# Density of states near the Fermi level, substitution energy and change in volume per atom, computed for phosphorus-doped crystals

Below you'll find the density of states near the Fermi level, substitution energy and change in volume per atom of 7 phosphorus-doped crystals. Everything was calculated in VASP at the PBE level.

| crystal | crystal structure | defect | DOS within 0.4 eV of the Fermi level (states/eV per atom) | substitution energy (eV) | change in volume (%) |
|---|---|---|---|---|---|
| Ge | diamond | P-doped, cell of 32 atoms | 0.13 | 0.515 | 0.24 |
| W2MoC3 | P-6m2 | P-doped, cell of 24 atoms | 0.17 | 0.992 | 3.43 |
| Hf3TiC4 | R-3m | P-doped, cell of 32 atoms | 0.17 | 0.260 | 2.65 |
| TaMoN | P4/nmm | P-doped, cell of 24 atoms | 0.29 | 3.198 | 4.03 |
| Ca2Si3C | R32 | P-doped, cell of 24 atoms | 0.31 | -1.881 | 5.01 |
| TaSiC2 | P-4m2 | P-doped, cell of 32 atoms | 0.45 | -0.259 | 2.67 |
| CaN2 | I4/mmm | P-doped, cell of 24 atoms | 0.47 | 0.768 | 4.66 |

As far as this table goes, substitution energy and density of states near the Fermi level look unrelated. Take the 4 crystals that contain carbon: mean substitution energy -0.222 eV. The others: mean substitution energy 1.494 eV. A note on the defects: they are neutral, and the energies assume atoms are exchanged with the pure elements.